# Mean nearest-neighbour distance, density and formation energy of crystals that contain bismuth

This page collects calculated mean nearest-neighbour distance, density and formation energy for 16 crystals that contain bismuth. The calculations used PBEsol in Quantum ESPRESSO 7.5. Mean atomic masses were not calculated. They were taken from the formulas.

```
crystal             mean nearest-neighbour distance (Å)  density (g/cm³)  formation energy (eV/atom)  mean atomic mass (u)
Bi2O3 (P-4b2)                                     2.175            8.462                      -0.967                  93.2
Rb2HgBiF6 (Fm-3m)                                 2.488            5.406                      -2.203                  69.4
BiP (zinc blende)                                 2.776            6.050                       0.414                 120.0
BiVO4 (I4_1/a)                                    1.839            7.125                      -2.022                  54.0
KLiBi2O6 (R32)                                    2.157            6.822                      -1.093                  56.0
Al2Ga3Bi2Sb3 (R3m)                                2.675            5.803                      -0.024                 104.6
Al4Bi3As (P-4m2)                                  2.655            5.702                       0.014                 101.2
Ca2BiI (P3m1)                                     3.112            4.445                      -1.213                 104.0
YBi3Cl12 (Im-3m)                                  2.650            3.117                      -1.280                  71.3
In5TlBi6 (P-4m2)                                  3.144            9.642                      -0.008                 169.4
Nb3Bi (Pm-3n)                                     2.735           10.796                      -0.028                 121.9
Ba6LiBiN2 (P-6m2)                                 2.914            5.070                      -0.563                 106.8
Ca2Bi (I4/mmm)                                    3.227            4.985                      -0.808                  96.4
Mg6Bi3Sb (Cm)                                     2.918            5.486                      -0.272                  89.5
BiSb (wurtzite)                                   2.980            6.902                       0.163                 165.4
Ba2ScBiO6 (Fm-3m)                                 2.255            7.108                      -2.491                  62.5
```

The largest mean nearest-neighbour distance in the table belongs to Ca2Bi, at 3.227 Å. The smallest belongs to BiVO4, at 1.839 Å. On the whole, the mean nearest-neighbour distance is larger in crystals whose mean atomic mass is higher. The tendency does not hold for Nb3Bi compared with Ca2Bi. Nb3Bi has the higher mean atomic mass, 121.9 u against 96.4 u. Its mean nearest-neighbour distance of 2.735 Å is still smaller than the 3.227 Å of Ca2Bi. Another exception is Al2Ga3Bi2Sb3 compared with Mg6Bi3Sb. The higher mean atomic mass belongs to Al2Ga3Bi2Sb3, with 104.6 u versus 89.5 u for Mg6Bi3Sb. The mean nearest-neighbour distance of Al2Ga3Bi2Sb3 is still smaller, at 2.675 Å versus 2.918 Å for Mg6Bi3Sb.